# Calculated density, Young's modulus and longitudinal speed of sound for crystals that contain lithium

For 12 crystals that contain lithium, the density, Young's modulus and longitudinal speed of sound were calculated with PET-MAD-S 1.6 in UPET, and the results are collected below. The mean atomic mass in the table is not a result of the calculations but follows directly from the formula.

```
crystal            density (g/cm³)  Young's modulus (GPa)  longitudinal speed of sound (km/s)  mean atomic mass (u)
NaLi2Si (I4/mmm)               1.6                   54.5                                6.23                  16.2
LiCuHgPbTe4 (I-4)              6.3                   26.8                                2.71                 123.6
NaLiVBiO6 (R3)                 5.4                   86.8                                4.31                  38.6
LiSbTe2 (P-3m1)                5.6                   42.9                                3.05                  96.0
Rb2LiAu3 (P-3m1)               6.6                   25.1                                2.26                 128.1
NaLiSi4N6 (Cm)                 3.1                  296.4                               10.45                  18.9
Li2AlRu (F-43m)                4.4                  100.5                                5.60                  35.5
Li4Br3Cl (Pm-3m)               3.2                   47.5                                4.14                  37.9
Li2ZnSiS4 (I-4)                2.5                   58.6                                5.53                  29.4
LiZn5 (P-62m)                  6.7                  104.7                                4.30                  55.6
SrLiN (P4_2/mmc)               3.3                   78.3                                5.39                  36.2
NaLiGa2Te4 (I-4)               4.4                   27.4                                3.05                  85.0
```

On the whole, the longitudinal speed of sound is lower where the mean atomic mass is higher, although the rule is not strict. NaLiVBiO6 and Li4Br3Cl provide a counterexample. The mean atomic mass of NaLiVBiO6 is higher (38.6 u against 37.9 u), but the longitudinal speed of sound of NaLiVBiO6 is higher (4.31 km/s against 4.14 km/s). Of the crystals in the table, NaLiSi4N6 has the highest longitudinal speed of sound, at 10.45 km/s, while Rb2LiAu3 has the lowest, at 2.26 km/s.